Results for films with (11-20) faces, work function, mean nearest-neighbour distance and surface energy

The table below lists work function, mean nearest-neighbour distance and surface energy for 11 films with (11-20) faces, all calculated with PBE in the unnamed plane-wave code.

| crystal | crystal structure | film | work function (eV) | mean nearest-neighbour distance (Å) | surface energy (J/m²) |
|---|---|---|---|---|---|
| InBi(11-20) | NiAs type | 6.5 Å | 4.38 | 3.00 | 0.3 |
| SrPtAs(11-20) | P6_3/mmc | 4.3 Å | 3.48 | 2.63 | 0.7 |
| FePd(11-20) | R-3m | 6.8 Å | 4.38 | 2.57 | 1.7 |
| Ni3CuSn2(11-20) | P-6m2 | 4.3 Å | 4.39 | 2.57 | 0.8 |
| Al3NiPt(11-20) | P3m1 | 8.3 Å | 4.68 | 2.47 | 1.5 |
| ZnNiSe2(11-20) | R-3m | 7.2 Å | 4.66 | 2.42 | 0.5 |
| FeCo(11-20) | R-3m | 5.1 Å | 4.17 | 2.42 | 2.4 |
| CoPtSi4(11-20) | R-3m | 3.9 Å | 4.72 | 2.30 | 1.3 |
| TaN(11-20) | WC type | 7.4 Å | 4.42 | 2.15 | 3.1 |
| ZrHfNbN3(11-20) | P3m1 | 8.0 Å | 3.36 | 2.13 | 2.4 |
| TaMoCN(11-20) | P3m1 | 8.8 Å | 3.93 | 2.11 | 2.5 |

The largest work function in the table belongs to CoPtSi4(11-20) at 4.72 eV, and the smallest to ZrHfNbN3(11-20) at 3.36 eV. There's no obvious connection between work function and surface energy in these numbers.

Between InBi(11-20) and TaN(11-20) there is little difference in work function (4.38 eV vs. 4.42 eV), but a clear one in surface energy (0.3 J/m² vs. 3.1 J/m²). If you take the 3 crystals that contain nickel, their work function averages 4.58 eV, while the rest come to 4.10 eV.